### Table of distance to the site's neighbours, density of states near the Fermi level and change in volume per atom for point defects in crystals that contain zirconium

This exercise uses calculated data for 11 point defects in crystals that contain zirconium. The table gives distance to the site's neighbours, density of states near the Fermi level and change in volume per atom, obtained with PBE in Quantum ESPRESSO 7.5.

| crystal | crystal structure | defect | mean distance to neighbours (Å) | DOS within 0.4 eV of the Fermi level (states/eV per atom) | change in volume (%) |
|---|---|---|---|---|---|
| ZrNbCN | P4/mmm | 25% V | 2.181 | 0.42 | -4.00 |
| ZrS | Pmmn | 25% Hf, +1% biaxial strain in the (100) plane | 2.671 | 0.60 | -1.55 |
| ZrTe | NiAs type | I-doped, cell of 36 atoms | 2.977 | 0.49 | 0.07 |
| Zr2Hf2CN3 | R3m | 16.7% O | 2.326 | 0.32 | 0.12 |
| Zr2FeCo3 | R-3m | 12.5% Na | 2.919 | 1.12 | 0.22 |
| Zr | Cmcm | 3.12% Ca, −1.5% biaxial strain in the (10-10) plane | 3.250 | 1.11 | 0.48 |
| Zr2Au | I4/mmm | Cd-doped, cell of 27 atoms | 3.088 | 0.73 | 0.58 |
| Zr2Ni | I4/mcm | 12.5% Pt | 2.797 | 1.19 | 1.45 |
| Zr2AlN | P6_3/mmc | P-doped, cell of 32 atoms | 2.433 | 0.38 | 2.92 |
| ZrTiN | Cmmm | Se-doped, cell of 24 atoms | 2.442 | 0.55 | 5.71 |
| Zr4MoC5 | R-3m | 20% Se | 2.818 | 0.46 | 12.36 |

Compare any two crystals in the table. In most cases, the one with the higher density of states near the Fermi level also has the larger distance to the site's neighbours. An exception to the trend: Zr2Ni with 12.5% Pt has a higher density of states near the Fermi level than I-doped ZrTe (1.19 states/eV per atom against 0.49 states/eV per atom), but a smaller distance to the site's neighbours (2.797 Å against 2.977 Å). Likewise, ZrS with 25% Hf does not follow the tendency when set beside Zr4MoC5 with 20% Se. Its density of states near the Fermi level of 0.60 states/eV per atom is higher than the 0.46 states/eV per atom of Zr4MoC5 with 20% Se. Its distance to the site's neighbours of 2.671 Å is nevertheless smaller than the 2.818 Å of Zr4MoC5 with 20% Se. Consider only the 4 crystals that contain nitrogen. Their mean distance to the site's neighbours comes to 2.345 Å. The remaining crystals give a mean of 2.931 Å. For Zr with 3.12% Ca the distance to the site's neighbours is 3.250 Å, the largest value in the table. For ZrNbCN with 25% V it is 2.181 Å, the smallest value.